Work function, density of states near the Fermi level and maximum atomic spin moment for a set of films with (001) faces that contain cobalt

Here you find 8 films with (001) faces that contain cobalt. For each of them, the work function, density of states near the Fermi level and maximum atomic spin moment were calculated with PBE in SIESTA, and the table shows the results. The crystal structures were relaxed beforehand with PBEsol, a different method from the one used for these calculations.

| crystal | crystal structure | film | work function (eV) | DOS within 0.2 eV of the Fermi level (states/eV per atom) | max. spin moment of an atom (μB) |
|---|---|---|---|---|---|
| Co2Pd3(001) | – | 10 Å, Co at the surface | 4.0 | 1.249 | 2.1 |
| Mn2CoO3(001) | Immm | 17.8 Å | 3.4 | 0.620 | 4.5 |
| CoCu(001) | P2/m | 18.2 Å | 4.7 | 0.843 | 1.7 |
| MnCoSi(001) | Pnma | 6.8 Å | 4.0 | 0.829 | 3.6 |
| Co(001) | Fd-3m | 5.9 Å | 4.0 | 1.223 | 1.9 |
| CoCu3(001) | C2/c | 5.3 Å | 4.4 | 0.888 | 1.7 |
| Co2Cu(001) | P2/m | 18.2 Å | 4.9 | 1.048 | 1.7 |
| Co3Cu2(001) | C2/m | 3.9 Å | 4.1 | 1.138 | 1.7 |

- If you compare the work function and the maximum atomic spin moment column, you will see that a larger work function mostly goes with a smaller maximum atomic spin moment.
- With 4.9 eV, the work function of Co2Cu(001) is the largest in this table. The work function of Mn2CoO3(001), 3.4 eV, is the smallest.
- The 4 crystals that contain copper have a mean work function of 4.5 eV, the others one of 3.9 eV.